I ran r2SCAN calculations in the unnamed plane-wave code for 11 silicon vacancies, and the table gives the maximum atomic spin moment and maximum gap near the Fermi level that came out of them.

| crystal | crystal structure | defect | max. spin moment of an atom (μB) | max. gap near the Fermi level (eV) |
|---|---|---|---|---|
| SiO2 | rutile | Si vacancy, cell of 47 atoms | 0.407 | 6.2 |
| MgSiO3 | R3c | Si vacancy, cell of 39 atoms | 0.496 | 5.8 |
| Si3SnO8 | Immm | Si vacancy (site 1 of 2), cell of 47 atoms | 0.405 | 4.3 |
| Si3N4 | P6_3/m | Si vacancy, cell of 41 atoms | 0.679 | 3.8 |
| Si2GeSnO8 | Cmmm | Si vacancy, cell of 23 atoms | 0.573 | 3.2 |
| SiGe3O8 | C2/m | Si vacancy, cell of 47 atoms | 0.643 | 2.7 |
| ScInSi2O7 | C2 | Si vacancy, cell of 32 atoms | 1.000 | 2.7 |
| SnSiO4 | P-42_1m | Si vacancy, cell of 23 atoms | 0.598 | 2.4 |
| SiGeO4 | C2 | Si vacancy, cell of 35 atoms | 0.669 | 1.9 |
| Si2SnC3 | Cm | Si vacancy (site 1 of 4), cell of 23 atoms | 0.000 | 1.3 |
| Si3SnC4 | P3m1 | Si vacancy (site 2 of 3), −1.5% biaxial strain in the (0001) plane, cell of 31 atoms | 0.011 | 0.6 |

There is no clear tendency linking the maximum gaps near the Fermi level and the maximum atomic spin moments of these crystals. Averaged over the 8 crystals that contain oxygen, the maximum atomic spin moment is 0.599 μB, compared with 0.230 μB for the remaining crystals. The maximum atomic spin moment ranges from 0.000 μB for the Si vacancy in Si2SnC3 to 1.000 μB for the Si vacancy in ScInSi2O7.